**Densities across crystals that contain germanium**

For 7 crystals that contain germanium we calculated the densities with PBE in VASP, and the results are gathered in the table below. Note on the columns: the mean atomic mass follows from the formula alone and does not depend on the calculations.

\begin{tabular}{lrrr}
\hline
crystal & structure & density (g/cm³) & mean atomic mass (u) \\
\hline
Os2Ge & P6/mmm & 16.07 & 151 \\
Si3Ge & Cu3Au type & 4.06 & 39 \\
Ga2GeSe3 & P-4m2 & 5.00 & 75 \\
Ti3TaGe8 & C222 & 7.73 & 75 \\
Ge2Sn & CdI2 type & 6.43 & 88 \\
HfGe4 & Im-3m & 6.67 & 94 \\
Ge2N & R-3m & 5.61 & 53 \\
\hline
\end{tabular}

- Os2Ge shows the highest density in this set, 16.07 g/cm³, and Si3Ge the lowest, 4.06 g/cm³.
- The density and the mean atomic mass broadly move together here, with a higher density typically paired with a higher mean atomic mass.
- Ti3TaGe8 and Ge2Sn break the pattern: Ti3TaGe8 has the higher density of the two (7.73 g/cm³ versus 6.43 g/cm³), and still its mean atomic mass (75 u) is lower than that of Ge2Sn (88 u).
- Although the atoms of Ge2Sn are heavier, it is the less dense of the two because they take up more room, with a volume per atom of 22.7 Å³ against 16.2 Å³ for Ti3TaGe8. Since density is the mean atomic mass divided by the volume per atom, this explains the difference.